The following table gives calculated values of the band gap and mean nearest-neighbour distance for 9 single layers. All calculations were carried out with PBE+D3(BJ) in GPAW 26.7.0.

| crystal | band gap (eV) | mean nearest-neighbour distance (Å) |
|---|---|---|
| ZrPCl | 2.1 | 2.58 |
| W4TeS7 | 1.7 | 2.44 |
| ZrPI | 1.6 | 2.70 |
| Mo2TeSe3 | 1.4 | 2.56 |
| HfSn3Se8 | 0.3 | 2.71 |
| Mo3SnTe8 | 0.0 | 2.77 |
| NbMoSe4 | 0.0 | 2.55 |
| Hf2TeSe2S | 0.0 | 2.66 |
| ReTeS | 0.0 | 2.51 |

In this table, knowing the band gap of a crystal said little about its mean nearest-neighbour distance.